Table of density of states near the Fermi level and maximum atomic spin moment for iron-doped crystals

For 6 iron-doped crystals, the density of states near the Fermi level and maximum atomic spin moment were calculated with PBEsol in VASP 6.6.1 and are given in the table.

```
crystal   crystal structure                      defect  DOS within 0.4 eV of the Fermi level (states/eV per atom)  max. spin moment of an atom (μB)
MgCo3O4                P2/m  Fe-doped, cell of 32 atoms                                                        0.7                               3.4
In5As3N2                R3m  Fe-doped, cell of 30 atoms                                                        0.2                               3.4
MnAlCo2             Heusler  Fe-doped, cell of 32 atoms                                                        0.6                               2.7
Co                      fcc  Fe-doped, cell of 27 atoms                                                        1.1                               2.5
TaCo4Ir               F-43m  Fe-doped, cell of 24 atoms                                                        1.3                               2.2
TiH               rock salt  Fe-doped, cell of 32 atoms                                                        0.8                               1.5
```

On the whole, as density of states near the Fermi level rises, maximum atomic spin moment falls, with some departures. The tendency fails for Fe-doped MgCo3O4 and Fe-doped MnAlCo2. Although Fe-doped MgCo3O4 has the higher density of states near the Fermi level (0.7 states/eV per atom against 0.6 states/eV per atom), its maximum atomic spin moment is larger (3.4 μB against 2.7 μB).